**Summary of density of states near the Fermi level and Fermi velocity across crystals that contain titanium**

I've put the density of states near the Fermi level and Fermi velocity of 10 crystals that contain titanium into the table below. The figures come from RPBE calculations run in GPAW. I should mention that the crystal structures were relaxed beforehand with PBE, not with the method used here. Unlike the other values, the mean atomic mass does not depend on the calculations, only on the formula.

<table>
<tr><th>crystal</th><th>structure</th><th>mean atomic mass (u)</th><th>DOS within 0.2 eV of the Fermi level (states/eV per atom)</th><th>mean Fermi velocity (×10⁵ m/s)</th></tr>
<tr><td>HfTiCN</td><td>P4/mmm</td><td>63.09</td><td>0.3</td><td>6.4</td></tr>
<tr><td>TiN</td><td>rock salt</td><td>30.94</td><td>0.4</td><td>7.0</td></tr>
<tr><td>TiNbC2</td><td>R-3m</td><td>41.20</td><td>0.3</td><td>6.1</td></tr>
<tr><td>TiAl2Co</td><td>P4/mmm</td><td>40.19</td><td>0.8</td><td>3.1</td></tr>
<tr><td>TiTaVC</td><td>R3m</td><td>72.94</td><td>1.0</td><td>2.7</td></tr>
<tr><td>Ti2CN</td><td>P-3m1</td><td>30.44</td><td>0.4</td><td>3.8</td></tr>
<tr><td>TiTaAlC</td><td>R3m</td><td>66.95</td><td>0.3</td><td>3.6</td></tr>
<tr><td>TiTaSiC</td><td>R3m</td><td>67.23</td><td>0.6</td><td>4.4</td></tr>
<tr><td>TiAgRu2</td><td>Heusler</td><td>89.47</td><td>1.0</td><td>3.1</td></tr>
<tr><td>TiMoC</td><td>P3m1</td><td>51.94</td><td>0.6</td><td>2.0</td></tr>
</table>

The Fermi velocity ranges from 2.0 ×10⁵ m/s for TiMoC up to 7.0 ×10⁵ m/s for TiN. On the whole, crystals with a higher Fermi velocity have a lower density of states near the Fermi level, though not without exceptions. TiN goes against this: its Fermi velocity is higher than that of TiTaAlC (7.0 ×10⁵ m/s against 3.6 ×10⁵ m/s), yet its density of states near the Fermi level is higher (0.4 states/eV per atom against 0.3 states/eV per atom). Split the table into the 3 crystals that contain nitrogen and the rest, and the mean Fermi velocity is 5.7 ×10⁵ m/s in the first group and 3.6 ×10⁵ m/s in the second.